Densities of states near the Fermi level, computed for crystals of space group Amm2

Values of densities of states near the Fermi level for 9 crystals of space group Amm2 are given below. They were computed with Quantum ESPRESSO 7.5 using LDA. Crystal structures were relaxed with rev-vdW-DF2 before these calculations. Mean atomic mass is derived from the formula, not from the calculations.

| crystal | DOS within 0.2 eV of the Fermi level (states/eV per atom) | mean atomic mass (u) |
|---|---|---|
| Hg2SeS | 0.40 | 128.05 |
| ReMoO6 | 0.18 | 47.27 |
| CoCuO4 | 0.73 | 31.08 |
| Au2ICl | 0.16 | 139.07 |
| HgPbS2 | 0.37 | 117.98 |
| CoAgO4 | 0.68 | 38.47 |
| ZnNiN2Cl2 | 0.42 | 37.16 |
| ReWO6 | 0.29 | 58.26 |
| CoNiN2Cl2 | 0.57 | 36.09 |

Density of states near the Fermi level and mean atomic mass tend to move in opposite directions across the table. Hg2SeS departs from the tendency relative to ReMoO6: density of states near the Fermi level 0.40 states/eV per atom against 0.18 states/eV per atom, mean atomic mass 128.05 u against 47.27 u. Its mean atomic mass is thus higher although its density of states near the Fermi level is higher.